This memo covers 8 films with (100) faces. Their surface energy, work function and mean nearest-neighbour distance were calculated with CP2K using optB88-vdW, and the results are tabulated below.

```json
[
  {"crystal": "NiCu5(100)", "crystal structure": "C2/m", "film": "8.2 Å", "surface energy (J/m²)": 1.6, "work function (eV)": 5.14, "mean nearest-neighbour distance (Å)": 2.52},
  {"crystal": "ZrSi(100)", "crystal structure": "Pnma", "film": "6.9 Å", "surface energy (J/m²)": 2.4, "work function (eV)": 3.09, "mean nearest-neighbour distance (Å)": 2.58},
  {"crystal": "AuSnAs(100)", "crystal structure": "C2", "film": "10.0 Å", "surface energy (J/m²)": 0.5, "work function (eV)": 5.04, "mean nearest-neighbour distance (Å)": 2.60},
  {"crystal": "PdSi(100)", "crystal structure": "Pnma", "film": "11.1 Å", "surface energy (J/m²)": 1.7, "work function (eV)": 4.88, "mean nearest-neighbour distance (Å)": 2.44},
  {"crystal": "SrPd2As2(100)", "crystal structure": "I4/mmm", "film": "8.7 Å", "surface energy (J/m²)": 0.9, "work function (eV)": 4.07, "mean nearest-neighbour distance (Å)": 2.66},
  {"crystal": "HfSi(100)", "crystal structure": "Pnma", "film": "3.5 Å", "surface energy (J/m²)": 2.5, "work function (eV)": 3.40, "mean nearest-neighbour distance (Å)": 2.55},
  {"crystal": "SrSi2(100)", "crystal structure": "I4_1/amd", "film": "8.8 Å", "surface energy (J/m²)": 0.9, "work function (eV)": 3.43, "mean nearest-neighbour distance (Å)": 2.60},
  {"crystal": "Sr2Pb3(100)", "crystal structure": "P4/mbm", "film": "16.9 Å", "surface energy (J/m²)": 0.6, "work function (eV)": 3.26, "mean nearest-neighbour distance (Å)": 3.30}
]
```

There is a general tendency for the surface energy to be lower where the mean nearest-neighbour distance is larger. Compare ZrSi(100) with NiCu5(100): mean nearest-neighbour distance 2.58 Å against 2.52 Å, surface energy 2.4 J/m² against 1.6 J/m². Here the larger mean nearest-neighbour distance comes with a higher surface energy, contrary to the tendency. The largest mean nearest-neighbour distance belongs to Sr2Pb3(100) (3.30 Å) and the smallest to PdSi(100) (2.44 Å). The mean nearest-neighbour distance hardly differs between ZrSi(100) and AuSnAs(100) (2.58 Å, 2.60 Å), whereas the surface energy does (2.4 J/m², 0.5 J/m²).